## Elemental crystals: Debye temperature, mean nearest-neighbour distance, bulk modulus and shear modulus

Here are 9 elemental crystals with their Debye temperature, mean nearest-neighbour distance, bulk modulus and shear modulus. The values come from rev-vdW-DF2 calculations run in CP2K.

| crystal | structure | elastic Debye temperature (K) | mean nearest-neighbour distance (Å) | bulk modulus (GPa) | shear modulus (GPa) |
|---|---|---|---|---|---|
| Sr | hcp | 137.73 | 4.26 | 12 | 6.61 |
| Nb | bcc | 223.89 | 2.86 | 177 | 25.75 |
| Al | fcc | 411.03 | 2.86 | 73 | 26.21 |
| Ge | diamond | 326.91 | 2.50 | 57 | 41.21 |
| Hf | fcc | 225.20 | 3.15 | 104 | 48.38 |
| Cu | fcc | 355.34 | 2.56 | 149 | 52.09 |
| Re | fcc | 408.86 | 2.75 | 379 | 191.20 |
| C | Ia-3 | 2184.26 | 1.46 | 383 | 509.74 |
| C | diamond | 2213.60 | 1.55 | 429 | 518.71 |

The highest Debye temperature belongs to C (diamond) (2213.60 K), the lowest to Sr (137.73 K). As a rule, though with exceptions, the shear modulus is higher where the Debye temperature is higher. Compare Al and Hf: Al has a Debye temperature of 411.03 K and Hf one of 225.20 K, so Al has the higher Debye temperature. Its shear modulus is lower, though: 26.21 GPa for Al, 48.38 GPa for Hf.